### Ionisation energy, electron affinity and minimum direct gap across films with (11-20) faces

This memo reports ionisation energy, electron affinity and minimum direct gap for 12 films with (11-20) faces. All values come from WC calculations in SIESTA 5.4.2. Before these runs, PBE relaxes each crystal structure.

```
crystal           crystal structure   film  ionisation energy (eV)  electron affinity (eV)  minimum direct gap (eV)
LaYO3(11-20)                   P3m1  7.6 Å                   4.028                    0.66                      3.6
TiSiC2(11-20)                  P3m1  8.0 Å                   4.239                    3.50                      0.8
AlBSbAs(11-20)                  R3m  7.8 Å                   4.633                    4.32                      0.5
CdZnS2(11-20)                   R3m  4.0 Å                   6.216                    3.52                      2.7
AlInBAs3(11-20)                P3m1  5.9 Å                   4.506                    4.22                      0.5
ZnCdTe2(11-20)                 P3m1  4.5 Å                   5.694                    3.04                      2.7
GaBP2(11-20)                   P3m1  3.5 Å                   5.507                    4.27                      1.3
ZnGeAsP(11-20)                  R3m  4.0 Å                   5.451                    4.32                      1.2
MgZnO2(11-20)                  P3m1  4.9 Å                   5.390                    3.11                      2.3
LiNbO3(11-20)                   R3c  7.8 Å                   7.133                    4.19                      2.9
CsK3Cl4(11-20)                 R-3m  4.6 Å                   5.721                    0.51                      5.2
Na2TaNbO6(11-20)                R-3  5.5 Å                   5.732                    2.38                      3.4
```

Crystals with a larger minimum direct gap mostly have a smaller electron affinity. The trend fails for LiNbO3(11-20) against MgZnO2(11-20): LiNbO3(11-20) leads in minimum direct gap (2.9 eV against 2.3 eV), but its electron affinity is larger (4.19 eV against 3.11 eV). The 3 crystals that contain arsenic have a mean minimum direct gap of 0.7 eV, the others 2.8 eV.